**Table of mean nearest-neighbour distance, Young's modulus and Debye temperature for crystals that contain iron**

For 17 crystals that contain iron, mean nearest-neighbour distance, Young's modulus and Debye temperature were calculated with MACE-MPA-0 using MACE. The results are listed below.

| crystal | structure | mean nearest-neighbour distance (Å) | Young's modulus (GPa) | elastic Debye temperature (K) |
|---|---|---|---|---|
| Cr2FeTe4 | spinel | 2.646 | 48.87 | 196.4 |
| FeNiSb | P-62m | 2.541 | 63.30 | 220.3 |
| BaFeCoAs2 | I-4m2 | 2.538 | 90.14 | 276.7 |
| FeCo2Pt | Pmm2 | 2.543 | 182.09 | 339.8 |
| FeNi2Pt | Pmmm | 2.531 | 208.98 | 365.3 |
| FeCo5Pt6 | Cmmm | 2.667 | 276.92 | 365.6 |
| Ti2FeMo | P2/m | 2.577 | 172.00 | 413.4 |
| Fe2Ni4PdPt | Pmm2 | 2.548 | 236.28 | 416.0 |
| Fe6Ge2C | P-62m | 2.252 | 180.89 | 432.0 |
| MnFe2Ni | P2/m | 2.519 | 185.20 | 440.1 |
| FeNi | P4/mmm | 2.509 | 224.41 | 476.2 |
| V2Ga2Fe3Co | R3m | 2.481 | 240.57 | 491.0 |
| Mn2FeCo3Ni6 | Pmm2 | 2.497 | 246.56 | 498.4 |
| Mn2FeCo2Ni7 | Pm | 2.498 | 251.24 | 502.8 |
| TiGaFeCo | F-43m | 2.519 | 246.87 | 504.6 |
| Cr4FeRu3N2 | I4/mmm | 2.043 | 323.81 | 560.4 |
| FeCoNi2B4 | Cm | 1.950 | 307.49 | 677.0 |

Young's modulus generally follows Debye temperature: crystals whose Debye temperature is higher mostly have a higher Young's modulus. FeNi and FeCo5Pt6 run against this tendency. FeNi has the higher Debye temperature, 476.2 K against 365.6 K, yet its Young's modulus is lower: 224.41 GPa against 276.92 GPa. The same deviation appears for Fe6Ge2C and FeNi2Pt. With 432.0 K against 365.3 K, the Debye temperature of Fe6Ge2C is higher. Its Young's modulus, 180.89 GPa, is nevertheless lower than that of FeNi2Pt, 208.98 GPa.

Calculations like these say nothing about whether every crystal here can be made, and some are known only on paper.